**Data for crystals of three elements: density of states near the Fermi level, formation energy and mean nearest-neighbour distance**

The table below lists the density of states near the Fermi level, formation energy and mean nearest-neighbour distance of 11 crystals of three elements, as I calculated them with LDA in SIESTA 5.4.2.

```
crystal           DOS within 0.2 eV of the Fermi level (states/eV per atom)  formation energy (eV/atom)  mean nearest-neighbour distance (Å)
Ti2MoN3 (Immm)                                                          0.4                     -1.8952                               2.0803
MgCuO2 (R3m)                                                            0.7                     -1.7985                               1.9275
HfTiC2 (P4/mmm)                                                         0.1                     -0.9741                               2.2173
ZrTiC2 (P4/mmm)                                                         0.2                     -0.8792                               2.2336
TiNb2Si6 (C222)                                                         0.2                     -0.6713                               2.5462
PtReS4 (P2/m)                                                           0.5                     -0.5501                               2.3615
Pd4SiGe (P4/mmm)                                                        0.3                     -0.5053                               2.4399
AlCuW (Imma)                                                            0.3                     -0.1475                               2.5087
Nb6AlBi (Pm-3)                                                          1.2                     -0.0638                               2.5958
CdCoSe2 (R3m)                                                           0.8                     -0.0476                               2.3793
Au3SnSb (P2/m)                                                          0.3                      0.0576                               2.7759
```

Crystals with a higher formation energy mostly have a larger mean nearest-neighbour distance as well. One deviation concerns CdCoSe2 and TiNb2Si6: with -0.0476 eV/atom against -0.6713 eV/atom, CdCoSe2 has the higher formation energy, yet its mean nearest-neighbour distance, 2.3793 Å, is smaller than the 2.5462 Å of TiNb2Si6. No crystal here has a formation energy above that of Au3SnSb (0.0576 eV/atom) or below that of Ti2MoN3 (-1.8952 eV/atom).